### Mean nearest-neighbour distance, bulk modulus and formation energy of crystals that contain zirconium

Calculations with SevenNet-l3i5 in SevenNet 0.13.0 give the mean nearest-neighbour distance, bulk modulus and formation energy for the 15 crystals that contain zirconium in the table below.

\begin{tabular}{lrrr}
\hline
crystal & mean nearest-neighbour distance (Å) & bulk modulus (GPa) & formation energy (eV/atom) \\
\hline
ZrO2 (Pca2\_1) & 2.102 & 192 & -3.32 \\
Zr4HfO10 (R-3m) & 2.215 & 236 & -3.32 \\
CaZrO3 (Imma) & 2.162 & 153 & -3.23 \\
Zr3NbO8 (Pmmm) & 2.207 & 257 & -3.00 \\
Ba4ZrHfPb2O12 (I4/mmm) & 2.295 & 126 & -2.50 \\
ZrSiGe2O8 (Pmmm) & 1.895 & 212 & -2.12 \\
ZrTiSi2N4O2 (P1) & 1.732 & 102 & -1.76 \\
ZrHfTi2VN5 (Imm2) & 2.145 & 262 & -1.57 \\
Zr3Hf3O2 (P321) & 2.264 & 128 & -1.38 \\
ZrHfCrN3 (P3m1) & 2.171 & 193 & -1.22 \\
Zr2Hf3C4N (R3m) & 2.302 & 232 & -1.14 \\
ZrMoN2 (P-6) & 2.148 & 261 & -0.83 \\
ZrHfFe2Si2 (P-62m) & 2.500 & 181 & -0.75 \\
Zr7NbC4 (R3m) & 2.253 & 120 & -0.66 \\
ZrMo2Si2 (I4/mmm) & 2.552 & 178 & -0.56 \\
\hline
\end{tabular}

For these crystals, the mean nearest-neighbour distance does not rise or fall in any regular way with the bulk modulus. The bulk modulus is highest for ZrHfTi2VN5, at 262 GPa, and lowest for ZrTiSi2N4O2, at 102 GPa.